The table lists the formation energy and band gap of 8 crystals that contain oxygen, calculated with PBEsol in Quantum ESPRESSO 7.5. No calculation was needed for the mean atomic mass, which followed from the formula.

| crystal | structure | mean atomic mass (u) | formation energy (eV/atom) | band gap (eV) |
|---|---|---|---|---|
| NaClO4 | P4_2/nmc | 20.41 | -0.64 | 5.1 |
| Li2NbSbO6 | R3 | 32.45 | -2.10 | 3.0 |
| ZrSiO4 | I4_1/amd | 30.55 | -3.25 | 4.7 |
| NiO2 | I4/m | 30.23 | -0.74 | 0.4 |
| SrCoAsO2 | P4/mmm | 50.69 | -0.72 | 0.0 |
| Cd2SeSO6 | Pm | 43.18 | -1.10 | 2.4 |
| PtGeO3 | Cc | 63.14 | -0.82 | 0.4 |
| MgHgO2 | R3m | 64.22 | -1.40 | 0.0 |

Where the mean atomic mass was higher, the band gap was usually smaller. Li2NbSbO6 and NiO2 went against this tendency. Li2NbSbO6 had the higher mean atomic mass (32.45 u against 30.23 u), yet its band gap (3.0 eV) was larger than that of NiO2 (0.4 eV). With an almost equal mean atomic mass, at 30.55 u and 30.23 u, ZrSiO4 and NiO2 still differed in the band gap, at 4.7 eV and 0.4 eV. Calculations of this kind left open whether all these crystals can be made. Several of them are known only as computed structures.